# Computed degree of spin polarisation near the Fermi level and Fermi velocity for crystals that contain manganese

Here are the degree of spin polarisation near the Fermi level and Fermi velocity I calculated for 11 crystals that contain manganese, using PBE as implemented in CP2K. The geometries come from an earlier relaxation with PBEsol, not from these calculations.

| crystal | structure | degree of spin polarisation (%) | mean Fermi velocity (×10⁵ m/s) |
|---|---|---|---|
| MnCrGeP | P3m1 | 3 | 1.88 |
| MnN | rock salt | 5 | 5.37 |
| MnGa2Cu | P4/mmm | 22 | 5.27 |
| MnPtSn | half-Heusler | 23 | 5.40 |
| MnCrBiP | P3m1 | 23 | 3.21 |
| MnGa2Ru | P4/mmm | 36 | 4.19 |
| NbMnB2 | Amm2 | 38 | 3.09 |
| MgMnBi | half-Heusler | 70 | 3.12 |
| MnFeCoGe | F-43m | 87 | 1.69 |
| MnRu2Ge | Heusler | 93 | 3.10 |
| MnNiSb | half-Heusler | 98 | 8.33 |

In this set of crystals, knowing the degree of spin polarisation near the Fermi level tells you little about the Fermi velocity. No crystal in the table has a degree of spin polarisation near the Fermi level above that of MnNiSb, which is 98 %, or below that of MnCrGeP, which is 3 %.